### Mean nearest-neighbour distance, elastic constant C44, Poisson's ratio and transverse speed of sound for crystals that contain oxygen

This page collects calculated mean nearest-neighbour distance, elastic constant C44, Poisson's ratio and transverse speed of sound for 10 crystals that contain oxygen. The calculations used CHGNet 0.3.0 as implemented in the chgnet package.

```
crystal                    mean nearest-neighbour distance (Å)  C44 (GPa)  Poisson's ratio  transverse speed of sound (km/s)
GeO2 (P4_2/mnm)                                         1.8989        112           0.2720                               4.1
Li2TaNbO6 (R-3)                                         2.0079         91           0.2462                               3.7
Li2NbBiO6 (R3)                                          1.9883         63           0.2640                               3.0
La2ScFeO6 (P4/mmm)                                      2.1576         54           0.3234                               3.3
MoTe2O9 (P4/mmm)                                        1.9200         51           0.2586                               4.5
MgSnO3 (cubic perovskite)                               2.1813         37           0.3805                               3.3
La2O3 (P-3m1)                                           2.4397         35           0.4277                               1.6
Sr3HfNb2O9 (P4/mmm)                                     2.2081         34           0.3394                               2.9
LaHf2CuO6 (P4/mmm)                                      2.2013         21           0.3862                               2.3
Sr3PbO (Pm-3m)                                          2.8254         15           0.3555                               1.7
```

Sorting by transverse speed of sound roughly reverses the order by mean nearest-neighbour distance: a higher transverse speed of sound mostly goes with a smaller mean nearest-neighbour distance. La2ScFeO6 and Li2NbBiO6 break the pattern. La2ScFeO6 has the higher transverse speed of sound, 3.3 km/s to 3.0 km/s, but its mean nearest-neighbour distance is larger, 2.1576 Å to 1.9883 Å. The highest transverse speed of sound in the table belongs to MoTe2O9 (4.5 km/s), the lowest to La2O3 (1.6 km/s). Crystals that contain lanthanum (3 of them) average 2.4 km/s in transverse speed of sound, compared with 3.3 km/s for the remaining entries.